## A table of band gap and effective hole mass for crystals of three elements

The table lists the band gap and effective hole mass of 12 crystals of three elements, calculated with PW91 in FLEUR MaX-R8.1. All structures used here had first been relaxed with PBE.

| crystal | band gap (eV) | hole mass (mₑ) |
|---|---|---|
| SiSn3O8 (R-3) | 1.0 | 3.0 |
| Sc5Al2N7 (R-3m) | 0.3 | 0.4 |
| LuNbO4 (Cmmm) | 2.3 | 3.4 |
| Cd4TeS3 (Pmm2) | 0.3 | 0.5 |
| Ag2SiF6 (Fm-3m) | 2.4 | 4.4 |
| BaCd2P2 (P-3m1) | 0.7 | 0.2 |
| HfNiSi (half-Heusler) | 0.7 | 0.7 |
| LiAg3I4 (C2/m) | 1.2 | 0.5 |
| K2AgBi (Cmcm) | 0.7 | 1.3 |
| Y3C2I (P-3m1) | 0.4 | 0.4 |
| Sc3C2I (P-3m1) | 0.3 | 0.4 |
| BaSrO2 (P4/mmm) | 2.3 | 1.0 |

The effective hole mass ranges from 0.2 mₑ for BaCd2P2 to 4.4 mₑ for Ag2SiF6. As a tendency, the effective hole mass increases with the band gap, so crystals with a larger band gap mostly show a larger effective hole mass.

BaCd2P2 and Cd4TeS3 break the pattern. The band gap is 0.7 eV for BaCd2P2 and 0.3 eV for Cd4TeS3, yet the effective hole mass of BaCd2P2, 0.2 mₑ, is smaller than the 0.5 mₑ of Cd4TeS3. The comparison of LiAg3I4 and K2AgBi gives one more exception. For LiAg3I4, the band gap is 1.2 eV and the effective hole mass is 0.5 mₑ, while for K2AgBi they are 0.7 eV and 1.3 mₑ, so here the larger band gap comes with an effective hole mass that is smaller. The 3 crystals that contain silicon have a mean effective hole mass of 2.7 mₑ, while the others have one of 0.9 mₑ.